**Computed formation energy and effective hole mass for crystals that contain cadmium**

The 7 crystals that contain cadmium in the table below were treated with PBE in VASP 6.6.1, and their calculated formation energy and effective hole mass are listed. Unlike the other columns, the mean atomic mass is obtained from the formula rather than from the calculations.

```
crystal	mean atomic mass (u)	formation energy (eV/atom)	hole mass (mₑ)
Tl2CdSe2O6 (R-3m)	70.5	-0.93	1.59
Mg6CdTe5Se2 (R3m)	75.3	-0.90	0.39
Mg3CdTe2Se2 (Cmm2)	74.8	-0.92	0.38
HfCdO3 (Cm)	67.8	-2.44	1.44
Zn4CdTe2Se2S (Cm)	81.9	-0.59	0.19
Cs2CdPbBr3Cl3 (Cmmm)	93.1	-1.43	0.35
MgCd6Te6Se (Cm)	110.2	-0.54	0.18
```

Crystals with a larger effective hole mass generally have a lower mean atomic mass. The comparison of Tl2CdSe2O6 with HfCdO3 runs counter to this trend. Although Tl2CdSe2O6 has the larger effective hole mass of the two (1.59 mₑ against 1.44 mₑ), its mean atomic mass is higher (70.5 u against 67.8 u). Crystals that contain tellurium, of which there are 4, show a mean effective hole mass of 0.29 mₑ, against 1.13 mₑ for the rest of the table.